Crystals of space group Cm: minimum direct gap and mean nearest-neighbour distance

We ran PBEsol calculations in VASP for 10 crystals of space group Cm. The table shows the resulting minimum direct gap and mean nearest-neighbour distance.

| crystal | minimum direct gap (eV) | mean nearest-neighbour distance (Å) |
|---|---|---|
| AlGaIn2N4 | 0.8 | 1.97 |
| ZrGe3O8 | 2.9 | 1.90 |
| MgTaVO6 | 2.4 | 1.82 |
| KNO2 | 2.6 | 1.64 |
| ScAl3B2N6 | 1.5 | 1.68 |
| Zn4Se3S | 1.4 | 2.38 |
| YAl4InN6 | 2.2 | 1.94 |
| MgHg7O8 | 0.4 | 2.07 |
| Al5SbAs5P | 0.8 | 2.45 |
| Sb6C5O5 | 0.4 | 2.00 |

For AlGaIn2N4 and YAl4InN6, the mean nearest-neighbour distance is close: 1.97 Å versus 1.94 Å. The minimum direct gap is not close: 0.8 eV versus 2.2 eV. Crystals with a larger mean nearest-neighbour distance tend to have a smaller minimum direct gap. The trend is not strict. For ZrGe3O8 the mean nearest-neighbour distance is 1.90 Å, for ScAl3B2N6 it is 1.68 Å. So ZrGe3O8 has the larger mean nearest-neighbour distance. But the minimum direct gap of ZrGe3O8 (2.9 eV) is larger than that of ScAl3B2N6 (1.5 eV). Likewise, Zn4Se3S does not follow the trend when set against Sb6C5O5. Its mean nearest-neighbour distance is larger (2.38 Å versus 2.00 Å). But its minimum direct gap is larger (1.4 eV versus 0.4 eV).